The table lists surface energy, electron affinity, ionisation energy and mean nearest-neighbour distance for 9 films with (11-20) faces. All values were calculated with PBEsol in Quantum ESPRESSO 7.5.

| crystal | crystal structure | film | surface energy (J/m²) | electron affinity (eV) | ionisation energy (eV) | mean nearest-neighbour distance (Å) |
|---|---|---|---|---|---|---|
| BiP(11-20) | R3m | 12.2 Å | 0.6 | 4.4 | 4.5 | 2.6837 |
| Zn4CdTe5(11-20) | R3m | 4.3 Å | 0.3 | 3.1 | 5.4 | 2.5826 |
| Na3YCl6(11-20) | R-3 | 7.0 Å | 0.3 | 2.4 | 7.1 | 2.5746 |
| In3As2P(11-20) | P3m1 | 8.5 Å | 0.6 | 4.0 | 5.0 | 2.5725 |
| CaZrNi2Sb2(11-20) | R3m | 8.7 Å | 1.4 | 3.6 | 3.8 | 2.5508 |
| KCrS2(11-20) | R-3m | 7.2 Å | 0.6 | 3.2 | 3.3 | 2.4970 |
| AlInAsP(11-20) | R3m | 8.2 Å | 0.7 | 4.1 | 5.3 | 2.4269 |
| CaScTlN2(11-20) | R3m | 5.1 Å | 1.4 | 2.6 | 3.7 | 2.1258 |
| LiNbO2(11-20) | P6_3/mmc | 5.8 Å | 2.4 | 2.8 | 2.9 | 1.9628 |

The highest ionisation energy in the table belongs to Na3YCl6(11-20). The lowest belongs to LiNbO2(11-20). As a rule, a higher surface energy comes with a lower ionisation energy. The rule is not strict. The tendency does not hold for CaZrNi2Sb2(11-20) and KCrS2(11-20). The surface energy is 1.4 J/m² for CaZrNi2Sb2(11-20) and 0.6 J/m² for KCrS2(11-20). The ionisation energy is 3.8 eV for CaZrNi2Sb2(11-20) and 3.3 eV for KCrS2(11-20), so higher for CaZrNi2Sb2(11-20). The same happens with AlInAsP(11-20) and BiP(11-20). Here AlInAsP(11-20) has a higher surface energy of 0.7 J/m², while BiP(11-20) has 0.6 J/m². Still, the ionisation energy of AlInAsP(11-20) is higher: 5.3 eV, compared with 4.5 eV for BiP(11-20).